**Comparing crystals that contain oxygen by density, net spin moment per atom and volume per atom**

Here the calculated density, net spin moment per atom and volume per atom are shown for 8 crystals that contain oxygen. The values come from rSCAN calculations carried out in VASP. The mean atomic mass in the table is not a result of the calculations. It follows directly from the chemical formula.

```json
[
  {"crystal": "ZnNi2O4", "structure": "spinel", "mean atomic mass (u)": 35, "density (g/cm³)": 6.002, "net moment per atom (μB)": 0.3, "volume per atom (Å³)": 9.75},
  {"crystal": "NdO", "structure": "rock salt", "mean atomic mass (u)": 80, "density (g/cm³)": 8.474, "net moment per atom (μB)": 1.8, "volume per atom (Å³)": 15.70},
  {"crystal": "V2Si2O7", "structure": "Fd-3m", "mean atomic mass (u)": 25, "density (g/cm³)": 4.755, "net moment per atom (μB)": 0.4, "volume per atom (Å³)": 8.57},
  {"crystal": "CrAgO2", "structure": "R-3m", "mean atomic mass (u)": 48, "density (g/cm³)": 6.656, "net moment per atom (μB)": 0.8, "volume per atom (Å³)": 11.97},
  {"crystal": "BaSrRu2O6", "structure": "Imm2", "mean atomic mass (u)": 52, "density (g/cm³)": 6.919, "net moment per atom (μB)": 0.4, "volume per atom (Å³)": 12.55},
  {"crystal": "MgZnNi4O8", "structure": "I-4", "mean atomic mass (u)": 32, "density (g/cm³)": 5.482, "net moment per atom (μB)": 0.3, "volume per atom (Å³)": 9.79},
  {"crystal": "HfTiV2O8", "structure": "C222", "mean atomic mass (u)": 38, "density (g/cm³)": 5.410, "net moment per atom (μB)": 0.2, "volume per atom (Å³)": 11.67},
  {"crystal": "CoO", "structure": "rock salt", "mean atomic mass (u)": 37, "density (g/cm³)": 6.714, "net moment per atom (μB)": 1.5, "volume per atom (Å³)": 9.27}
]
```

In this table, a higher density mostly goes along with a higher mean atomic mass. This does not hold for ZnNi2O4 and HfTiV2O8. Although ZnNi2O4 has the higher density of the two (6.002 g/cm³ against 5.410 g/cm³), its mean atomic mass is lower, at 35 u against 38 u. Although the atoms of HfTiV2O8 are heavier, it is the less dense of the two, because they take up more room: the volume per atom is 11.67 Å³ against 9.75 Å³ for ZnNi2O4. Density is the mean atomic mass divided by the volume per atom, so this larger volume accounts for the result. The two ends of the density column are NdO, whose value of 8.474 g/cm³ is the highest, and V2Si2O7, whose value of 4.755 g/cm³ is the lowest.